Computed density and volume per atom for crystals that contain palladium

This entry records the density and volume per atom of 15 crystals that contain palladium. The values came from PBEsol calculations run in VASP 6.6.1.

| crystal | structure | density (g/cm³) | volume per atom (Å³) |
|---|---|---|---|
| KPd2O3 | R-3m | 5.1 | 16.4 |
| Ti5Pd3Si8 | Pm | 5.6 | 14.4 |
| ZnPdO2 | R-3m | 7.4 | 11.4 |
| AlPd | CsCl type | 7.9 | 14.1 |
| Pd4Si3Ge | Cmc2_1 | 8.1 | 14.9 |
| Pd3RuSi3Ge | R3 | 8.7 | 13.8 |
| Mn2FeNi4Pd | P-4m2 | 9.0 | 11.6 |
| LaMg2Pd9 | R-3m | 9.2 | 17.2 |
| Nb2Ni5Pd5 | Pmmm | 10.6 | 13.2 |
| Fe3PdPt | P4mm | 12.1 | 12.9 |
| YbPd4Pt | Cmmm | 12.8 | 17.2 |
| FePd2Pt | Pmmm | 13.7 | 14.1 |
| Co4PdPt2Ir | P2/m | 14.9 | 12.8 |
| AuPd | CsCl type | 16.0 | 15.8 |
| Ta6AuPd | Pm-3 | 16.8 | 17.1 |

Across these crystals, the density showed no clear dependence on the volume per atom. For the densities, the mean atomic mass in u was divided by the volume per atom in Å³. Multiplying by 1.6605 converted the result to g/cm³.

At the top of the range for density stood Ta6AuPd with 16.8 g/cm³, and at the bottom stood KPd2O3 with 5.1 g/cm³. Similar volume per atom did not mean similar density here. For LaMg2Pd9 and Ta6AuPd the volume per atom was 17.2 Å³ and 17.1 Å³, while the density was 9.2 g/cm³ and 16.8 g/cm³. Averaged over the 4 crystals that contain platinum, the density was 13.4 g/cm³, against 9.5 g/cm³ for the rest.